This table brings together 6 crystals of space group Fd-3m and reports their bulk modulus, elastic constant C11 and lattice parameter a, which we compute with SevenNet-l3i5+D3(BJ) in SevenNet.

```
crystal  bulk modulus (GPa)  C11 (GPa)    a (Å)
P2O3                   7.54      11.12  11.1205
As2O3                 11.25      21.10  11.0440
Bi2O3                 42.46      63.07  11.1728
Sn3N4                165.09     239.64   9.0780
Hf3N4                194.47     248.44   9.0135
Si3N4                366.38     582.35   7.7433
```

- Of all entries, Si3N4 shows the highest elastic constant C11 (582.35 GPa), while P2O3 shows the lowest (11.12 GPa).
- Every crystal holds the same rank in elastic constant C11 as in bulk modulus.
- A mean elastic constant C11 of 31.76 GPa characterizes the 3 crystals that contain oxygen, while the remaining crystals average 356.81 GPa.